The following table holds calculated volume per atom and density for 14 crystals of space group P-6m2. SIESTA was used with LDA for all of them. These calculations do not settle whether each crystal can be made. Several may exist only on paper.

```json
[
  {"crystal": "MgSnTe2", "volume per atom (Å³)": 37.6, "density (g/cm³)": 4.4},
  {"crystal": "ScIn2Bi2As", "volume per atom (Å³)": 33.6, "density (g/cm³)": 6.3},
  {"crystal": "GaAuSe2", "volume per atom (Å³)": 25.6, "density (g/cm³)": 6.9},
  {"crystal": "NaGaS2", "volume per atom (Å³)": 22.8, "density (g/cm³)": 2.9},
  {"crystal": "WMoTe2Se2", "volume per atom (Å³)": 21.9, "density (g/cm³)": 8.8},
  {"crystal": "ZrReTe2S2", "volume per atom (Å³)": 21.8, "density (g/cm³)": 7.6},
  {"crystal": "InNiSn2", "volume per atom (Å³)": 21.5, "density (g/cm³)": 7.9},
  {"crystal": "NbVSe4", "volume per atom (Å³)": 20.1, "density (g/cm³)": 6.3},
  {"crystal": "HfMoS4", "volume per atom (Å³)": 18.4, "density (g/cm³)": 6.1},
  {"crystal": "Ag3Sn", "volume per atom (Å³)": 18.1, "density (g/cm³)": 10.1},
  {"crystal": "AgHgN", "volume per atom (Å³)": 17.8, "density (g/cm³)": 10.1},
  {"crystal": "WPF", "volume per atom (Å³)": 14.1, "density (g/cm³)": 9.1},
  {"crystal": "Zr3HfN4", "volume per atom (Å³)": 11.5, "density (g/cm³)": 9.2},
  {"crystal": "TaNbCo6", "volume per atom (Å³)": 11.3, "density (g/cm³)": 11.5}
]
```

- Crystals with a larger volume per atom mostly have a lower density.
- An exception is WMoTe2Se2. Its volume per atom of 21.9 Å³ is larger than the 18.4 Å³ of HfMoS4. Its density of 8.8 g/cm³ is higher than the 6.1 g/cm³ of HfMoS4.
- The atoms of WMoTe2Se2 take up more room than those of HfMoS4. Yet WMoTe2Se2 has the higher density. The reason is the mean atomic mass: 115.5 u for WMoTe2Se2, 67.1 u for HfMoS4. The heavier atoms more than make up for the extra volume.
- Take the 3 crystals that contain tellurium. Their volumes per atom average 27.1 Å³. The remaining crystals average 19.5 Å³.